This table contains 9 crystals that contain indium. For each, the Young's modulus, Debye temperature, longitudinal speed of sound and band gap were calculated with LDA in VASP 6.6.1.

```
crystal	structure	Young's modulus (GPa)	elastic Debye temperature (K)	longitudinal speed of sound (km/s)	band gap (eV)
InAg3	Cu3Au type	82.3	218	3.878	0.00
HfInCu2	Heusler	156.4	305	4.478	0.00
AlIn3O6	R3	215.1	512	6.613	1.91
ScInO3	R3c	195.3	520	7.032	2.97
Sc6In2CN	Fm-3m	221.7	545	6.930	0.00
ScIn3N4	Pm-3m	288.0	556	6.762	0.41
ScInN2	P4/mmm	318.2	636	7.527	0.62
YSc2InN4	P4/mmm	322.9	671	7.933	0.44
InB3N4	P-43m	401.4	903	9.657	3.41
```

As a tendency, the crystals with the larger band gaps also have the higher longitudinal speeds of sound. AlIn3O6 and Sc6In2CN depart from this tendency. The band gap of AlIn3O6 is larger (1.91 eV against 0.00 eV), but its longitudinal speed of sound is lower (6.613 km/s against 6.930 km/s).